**Crystals that contain oxygen: longitudinal speed of sound, Debye temperature, minimum optical phonon frequency and elastic constant C11**

We begin with a table of 13 crystals that contain oxygen and their longitudinal speed of sound, Debye temperature, minimum optical phonon frequency and elastic constant C11. The values come from calculations with PBEsol, carried out in the unnamed plane-wave code.

| crystal | longitudinal speed of sound (km/s) | elastic Debye temperature (K) | min. optical phonon at Γ (cm⁻¹) | C11 (GPa) |
|---|---|---|---|---|
| SiO2 (P3_221) | 5.7 | 540 | 119.37 | 75 |
| Ca3ZnO (Pm-3m) | 5.6 | 395 | 102.51 | 85 |
| La3ZrO (Pm-3m) | 4.0 | 246 | 83.28 | 106 |
| GeSb2O6 (R3) | 4.5 | 342 | 98.11 | 108 |
| GaInCu2O4 (P-3m1) | 5.7 | 383 | 43.30 | 189 |
| SrMgO2 (P4/mmm) | 7.0 | 567 | -227.97 | 203 |
| CaLa2SiO6 (R-3) | 6.2 | 444 | 85.79 | 251 |
| Mg2Pd3O8 (P6_3mc) | 6.0 | 455 | 78.58 | 272 |
| SrCaSn2O6 (P4/mmm) | 6.9 | 548 | -129.36 | 314 |
| Ti2AlCuO6 (R3) | 8.1 | 641 | 85.67 | 353 |
| VAlO3 (cubic perovskite) | 8.9 | 788 | -275.28 | 407 |
| BSbO4 (I4_1/amd) | 8.0 | 722 | 132.03 | 419 |
| MoSnO4 (I4_1md) | 7.2 | 544 | 117.70 | 424 |

Of all the crystals listed, BSbO4 has the highest minimum optical phonon frequency, at 132.03 cm⁻¹. The lowest minimum optical phonon frequency belongs to VAlO3, at -275.28 cm⁻¹. In this table the longitudinal speed of sound and the minimum optical phonon frequency show no clear relation to each other.

When reading the phonon frequencies in the table, keep in mind that a negative number marks an imaginary frequency. A structure with an imaginary frequency is not stable in that form.